Density, lattice parameter a and maximum zone-centre phonon frequency without LO shift calculated for crystals of space group Fm-3m

Using Quantum ESPRESSO 7.5, the density, lattice parameter a and maximum zone-centre phonon frequency without LO shift were calculated at the LDA level for 8 crystals of space group Fm-3m, and the values are summarised in the following table.

\begin{tabular}{lrrr}
\hline
crystal & density (g/cm³) & a (Å) & max. phonon at Γ, no LO shift (cm⁻¹) \\
\hline
K3Sb & 2.897 & 8.184 & 122.94 \\
Cs2NaYF6 & 4.832 & 8.776 & 493.32 \\
Cs2YAgF6 & 5.311 & 8.967 & 523.52 \\
Ba2TiNbO6 & 6.645 & 7.996 & 741.65 \\
K2SiF6 & 3.112 & 7.776 & 745.99 \\
BaTi2PbO6 & 7.411 & 7.833 & 793.26 \\
BaSrTi2O6 & 5.814 & 7.808 & 809.60 \\
K2TaNbO6 & 6.015 & 7.909 & 933.59 \\
\hline
\end{tabular}

The lattice parameter a broadly decreases as the maximum zone-centre phonon frequency without LO shift increases across the table. This tendency is not without exceptions. K2TaNbO6 has a higher maximum zone-centre phonon frequency without LO shift than K2SiF6 (933.59 cm⁻¹ against 745.99 cm⁻¹), yet its lattice parameter a is larger (7.909 Å against 7.776 Å). A further exception is Cs2YAgF6: its maximum zone-centre phonon frequency without LO shift of 523.52 cm⁻¹ is higher than that of K3Sb (122.94 cm⁻¹), yet its lattice parameter a, 8.967 Å, is larger than the 8.184 Å found for K3Sb. The mean maximum zone-centre phonon frequency without LO shift is 819.52 cm⁻¹ for the 4 crystals that contain oxygen and 471.44 cm⁻¹ for those that do not.